### Calculated electron affinity, minimum direct gap and ionisation energy of films that contain magnesium

Listed here are 17 films that contain magnesium together with their electron affinity, minimum direct gap and ionisation energy, each calculated with HSE06 in VASP 6.6.1. The structures used here are those obtained from a relaxation with PBE.

<table>
<tr><th>crystal</th><th>crystal structure</th><th>film</th><th>electron affinity (eV)</th><th>minimum direct gap (eV)</th><th>ionisation energy (eV)</th></tr>
<tr><td>MgPbTeSe(11-20)</td><td>R3m</td><td>6.4 Å</td><td>3.73</td><td>1.30</td><td>5.03</td></tr>
<tr><td>MgHg2Te2Se(100)</td><td>I-4m2</td><td>9.2 Å</td><td>4.27</td><td>1.55</td><td>5.82</td></tr>
<tr><td>CaMg2Bi2(11-20)</td><td>P-3m1</td><td>7.2 Å</td><td>3.67</td><td>0.82</td><td>4.49</td></tr>
<tr><td>Mg2TeS(010)</td><td>Cm</td><td>4.3 Å</td><td>2.78</td><td>3.85</td><td>6.63</td></tr>
<tr><td>Mg5Zn2O7(110)</td><td>–</td><td>10 Å, Zn at the surface</td><td>4.06</td><td>2.67</td><td>6.71</td></tr>
<tr><td>MgZrN2(11-20)</td><td>R-3m</td><td>8.0 Å</td><td>2.60</td><td>1.83</td><td>4.35</td></tr>
<tr><td>SrMg2N2(11-20)</td><td>P-3m1</td><td>3.6 Å</td><td>2.34</td><td>1.27</td><td>3.61</td></tr>
<tr><td>MgPbSeS(11-20)</td><td>R3m</td><td>4.0 Å</td><td>2.61</td><td>3.47</td><td>5.91</td></tr>
<tr><td>MgCdS2(11-20)</td><td>P3m1</td><td>4.1 Å</td><td>3.22</td><td>3.93</td><td>7.14</td></tr>
<tr><td>MgTe(110)</td><td>zinc blende</td><td>16.1 Å</td><td>3.17</td><td>3.21</td><td>6.38</td></tr>
<tr><td>MgCd2O3(11-20)</td><td>P3m1</td><td>7.0 Å</td><td>4.15</td><td>2.38</td><td>6.46</td></tr>
<tr><td>Mg2SeS(11-20)</td><td>P3m1</td><td>4.1 Å</td><td>2.96</td><td>3.85</td><td>6.81</td></tr>
<tr><td>MgZn2CdO4(010)</td><td>Amm2</td><td>8.0 Å</td><td>4.93</td><td>0.62</td><td>5.55</td></tr>
<tr><td>Mg3Bi2(11-20)</td><td>P-3m1</td><td>4.7 Å</td><td>3.35</td><td>1.50</td><td>4.82</td></tr>
<tr><td>Mg5Te2S3(100)</td><td>I-4m2</td><td>8.6 Å</td><td>3.02</td><td>2.97</td><td>5.99</td></tr>
<tr><td>MgZnO2(11-20)</td><td>P3m1</td><td>4.9 Å</td><td>3.04</td><td>3.76</td><td>6.80</td></tr>
<tr><td>MgAl2N2(11-20)</td><td>R-3m</td><td>9.1 Å</td><td>2.90</td><td>1.72</td><td>4.39</td></tr>
</table>

- MgCdS2(11-20) shows the largest minimum direct gap, 3.93 eV, whereas MgZn2CdO4(010) shows the smallest, 0.62 eV.
- There is a general tendency for the ionisation energy to be higher in crystals whose minimum direct gap is larger.
- Comparing MgZrN2(11-20) with MgZn2CdO4(010) gives a counterexample. The minimum direct gap is larger for MgZrN2(11-20) (1.83 eV against 0.62 eV), while the ionisation energy is lower (4.35 eV against 5.55 eV).
- For the 5 entries that contain sulfur, the minimum direct gap averages 3.61 eV. The remaining entries average 1.89 eV.